Comparison of volume per atom and minimum direct gap across crystals that contain oxygen

For 7 crystals that contain oxygen, we calculated the volume per atom and minimum direct gap with PBE in VASP, and the results are collected below. Unlike the other columns, the mean atomic mass comes straight from the formula rather than from the calculations.

\begin{tabular}{lrrrr}
\hline
crystal & structure & mean atomic mass (u) & volume per atom (Å³) & minimum direct gap (eV) \\
\hline
KPb2IO6 & Fm-3m & 68 & 15.930 & 2.2 \\
Sc2AlGaO6 & R-3 & 28 & 10.575 & 4.7 \\
ScTaO4 & I4\_1md & 48 & 12.173 & 3.4 \\
NaZr2BiO6 & P4mm & 51 & 14.723 & 2.8 \\
HfSi2GeO8 & P3m1 & 36 & 21.184 & 3.9 \\
LaScTa2O8 & C2 & 56 & 12.724 & 3.7 \\
Y3GaO6 & R3 & 43 & 13.431 & 4.2 \\
\hline
\end{tabular}

There is a general tendency here: where the mean atomic mass is higher, the minimum direct gap is usually smaller. One exception is LaScTa2O8 against ScTaO4: LaScTa2O8 has the higher mean atomic mass (56 u against 48 u), yet its minimum direct gap is larger, at 3.7 eV compared with 3.4 eV. Of all the entries, Sc2AlGaO6 comes out with the largest minimum direct gap (4.7 eV) and KPb2IO6 with the smallest minimum direct gap (2.2 eV).